The density and mean nearest-neighbour distance of 12 crystals that contain tungsten have been calculated with PBE, using the unnamed code. The results are collected in the following table. Unlike the other columns, the mean atomic mass follows directly from the formula.

| crystal | structure | density (g/cm³) | mean atomic mass (u) | mean nearest-neighbour distance (Å) |
|---|---|---|---|---|
| Au3W5 | Im-3m | 18.81 | 189 | 2.79 |
| NbVW2 | C2/m | 13.36 | 128 | 2.70 |
| W3Si4Ge2 | C2/m | 10.47 | 90 | 2.63 |
| Ni3W2Si | P6_3/mmc | 12.88 | 95 | 2.47 |
| W2B | I4/mcm | 16.86 | 126 | 2.39 |
| HfWN2 | P-6m2 | 14.58 | 98 | 2.21 |
| WC | WC type | 15.45 | 98 | 2.21 |
| Ba2CaWO6 | I4/m | 6.52 | 59 | 2.15 |
| W2MoN3 | P3m1 | 11.80 | 84 | 1.99 |
| Ti3WO8 | Cmmm | 5.77 | 38 | 1.96 |
| ZrWO5 | Pmm2 | 6.01 | 51 | 1.89 |
| ZrGa2WO8 | Amm2 | 4.02 | 45 | 1.82 |

Where the mean nearest-neighbour distance is larger, the mean atomic mass is mostly higher too. Against the trend, a larger mean nearest-neighbour distance is found for W3Si4Ge2 than for HfWN2 (2.63 Å and 2.21 Å), whereas the mean atomic mass of W3Si4Ge2 is lower: 90 u, compared with 98 u. For Au3W5 a mean nearest-neighbour distance of 2.79 Å was obtained, the largest in the set, and for ZrGa2WO8 one of 1.82 Å, the smallest.